Calculated change in volume per atom and maximum gap near the Fermi level of gallium-doped crystals

Listed here are 7 gallium-doped crystals with their change in volume per atom and maximum gap near the Fermi level, calculated at the HSE06 level using the unnamed code.

| crystal | crystal structure | defect | change in volume (%) | max. gap near the Fermi level (eV) |
|---|---|---|---|---|
| MgAl2O4 | Cmcm | Ga-doped, cell of 70 atoms | 0.7 | 6.9 |
| ZnAl2O4 | spinel | Ga-doped, cell of 56 atoms | 0.6 | 5.9 |
| AlBiO3 | R3c | Ga-doped, cell of 40 atoms | 1.2 | 4.2 |
| AlAgO2 | Pna2_1 | Ga-doped, cell of 32 atoms | 0.8 | 2.3 |
| InAg2BSe4 | I-4 | Ga-doped, cell of 32 atoms | −1.6 | 1.6 |
| Ag2HgSiS4 | I-42m | Ga-doped, cell of 32 atoms | −0.5 | 0.6 |
| Cu2ZnSnSe4 | I-4 | Ga-doped, cell of 32 atoms | 2.4 | 0.4 |

I find no clear connection between the change in volume per atom and the maximum gap near the Fermi level of these crystals.